The table below lists the densities of states near the Fermi level of 6 crystals of space group Fmm2, calculated with PBEsol in CP2K 2026.2. The mean atomic mass needs no calculation of this kind, since it follows from the formula of each crystal.

| crystal | mean atomic mass (u) | DOS within 0.2 eV of the Fermi level (states/eV per atom) |
|---|---|---|
| Ta3Co2Mo | 126 | 0.877 |
| Ru | 101 | 0.768 |
| Cs4Si3Te3 | 100 | 0.302 |
| Cs4Si3Se3 | 85 | 0.265 |
| Cs4Si3S3 | 71 | 0.253 |
| NbWMoSi6 | 60 | 0.273 |

The density of states near the Fermi level ranges from 0.253 states/eV per atom for Cs4Si3S3 to 0.877 states/eV per atom for Ta3Co2Mo. Crystals with a higher density of states near the Fermi level mostly have a higher mean atomic mass as well. Compare NbWMoSi6 and Cs4Si3Se3: the density of states near the Fermi level is higher for NbWMoSi6 (0.273 states/eV per atom, against 0.265 states/eV per atom), but the mean atomic mass is lower (60 u, against 85 u).